Point defects in crystals that contain titanium: maximum atomic spin moment and gap between filled and empty levels

For 14 point defects in crystals that contain titanium, we calculated the maximum atomic spin moment and gap between filled and empty levels. The calculations used HSE06 and were carried out in the unnamed plane-wave code. The crystal structures were relaxed beforehand with PBE.

```
crystal     crystal structure                                                                 defect  max. spin moment of an atom (μB)  gap between filled and empty levels (eV)
BaTiO3                   Cmm2  Ti vacancy, +2.4% biaxial strain in the (110) plane, cell of 29 atoms                              0.59                                      0.80
TiO2                    Fd-3m                                                               12.5% Yb                              0.99                                      0.00
TiCoO3                    R-3                                             Hf-doped, cell of 40 atoms                              2.60                                      3.40
BaSr2Ti3O9              P-3m1                              O vacancy (site 2 of 2), cell of 29 atoms                              0.25                                      0.00
PbTiO3                   Cmm2     N-doped, −2.4% biaxial strain in the (110) plane, cell of 40 atoms                              0.59                                      1.35
Zr3TiO8                 I-42m                                             Nb-doped, cell of 48 atoms                              0.45                                      1.41
Mg2TiGeO6                  R3                                              N-doped, cell of 40 atoms                              0.62                                      2.89
Zr2HfTiO8                  Pm                             Zr vacancy (site 1 of 2), cell of 23 atoms                              0.90                                      0.08
Ba2SrTi3O9               P4mm                             Ti vacancy (site 1 of 3), cell of 29 atoms                              0.64                                      0.00
TiSi2O6                    C2                                              P-doped, cell of 36 atoms                              0.35                                      2.31
ZrTi3O8                  C222                             Ti vacancy (site 2 of 2), cell of 35 atoms                              1.12                                      0.34
SrTiO3       cubic perovskite                                             Fe-doped, cell of 40 atoms                              3.61                                      0.00
Ba3HfTi2O9               Pmm2                      Hf-on-Ba antisite (site 2 of 2), cell of 30 atoms                              0.33                                      0.74
Ti3GeO8                  P2/m                             Ti vacancy (site 1 of 2), cell of 47 atoms                              0.75                                      0.06
```

The mean gap between filled and empty levels comes to 0.00 eV for the 3 crystals that contain strontium. It comes to 1.22 eV for all the others. Sorting the crystals by gap between filled and empty levels does not sort them by maximum atomic spin moment in any recognisable way.